# Computed mean nearest-neighbour distance, density and minimum direct gap for crystals that contain oxygen

This table gathers mean nearest-neighbour distance, density and minimum direct gap for 9 crystals that contain oxygen. All of them came from TPSS calculations run in VASP 6.6.1.

| crystal | structure | mean nearest-neighbour distance (Å) | density (g/cm³) | minimum direct gap (eV) |
|---|---|---|---|---|
| HfSiO4 | Imm2 | 1.71 | 3.14 | 5.1 |
| AlAsO4 | I-4 | 1.71 | 2.67 | 4.5 |
| Mg2GeO4 | spinel | 1.87 | 4.32 | 3.3 |
| SnO2 | Pbca | 2.07 | 6.38 | 1.2 |
| Sr3Ti2SnO9 | P4/mmm | 2.13 | 5.43 | 2.4 |
| Ba2ScTaO6 | Amm2 | 2.16 | 7.00 | 1.4 |
| Ba2ZrTiO6 | Fm-3m | 2.19 | 6.12 | 2.4 |
| Zr3Hf2O10 | R-3m | 2.19 | 7.98 | 3.8 |
| ThO2 | fluorite | 2.43 | 9.94 | 4.7 |

- Among these crystals, ThO2 had the highest density, at 9.94 g/cm³, and AlAsO4 the lowest, at 2.67 g/cm³.
- Where the density was higher, the mean nearest-neighbour distance was usually larger too.
- A counterexample came from Ba2ScTaO6 and Ba2ZrTiO6: with 7.00 g/cm³ the density of Ba2ScTaO6 was higher than the 6.12 g/cm³ of Ba2ZrTiO6, but its mean nearest-neighbour distance of 2.16 Å was smaller than 2.19 Å.